The table below lists the minimum direct gap and effective electron mass of 16 crystals of three elements, as calculated with r2SCAN in GPAW. The structures used here were relaxed beforehand with r2SCAN+D3(BJ). The mean atomic mass is given by the composition and is therefore independent of the calculations reported here.

```
crystal   structure  minimum direct gap (eV)  electron mass (mₑ)  mean atomic mass (u)
WSeS         P6_3mc                      1.8                0.51                 98.29
WSeS          P-3m1                      1.8                0.54                 98.29
Zr2HfSe6        R-3                      1.4                0.51                 92.75
GePbP2         P3m1                      0.6                0.32                 85.44
SnPbS4         P3m1                      1.0                0.41                 75.69
PtSnS4         C2/m                      1.5                0.44                 73.67
HfSnS4        P-3m1                      2.1                0.47                 70.91
Mo2SeS3          Pm                      1.6                0.70                 61.18
GeSnS4         P3m1                      1.2                0.40                 53.26
TiSnS4         P3m1                      0.8                0.90                 49.14
SiSnS4         P3m1                      1.7                0.45                 45.84
MgGeO3         P4mm                      3.3                0.27                 28.99
GaBN2          Pmm2                      2.5                0.47                 27.14
AlB3P4         Imm2                      1.2                0.25                 22.91
AlBN2          Pmm2                      3.0                0.48                 16.45
AlB3N4         Imm2                      3.5                0.65                 14.43
```

At the upper end of the range, TiSnS4 reaches an effective electron mass of 0.90 mₑ. At the lower end stands AlB3P4, with 0.25 mₑ. The values of minimum direct gap and effective electron mass do not appear to be related in any systematic way here. Averaged over the 3 crystals that contain germanium, the effective electron mass is 0.33 mₑ. For the remaining crystals the mean is 0.52 mₑ.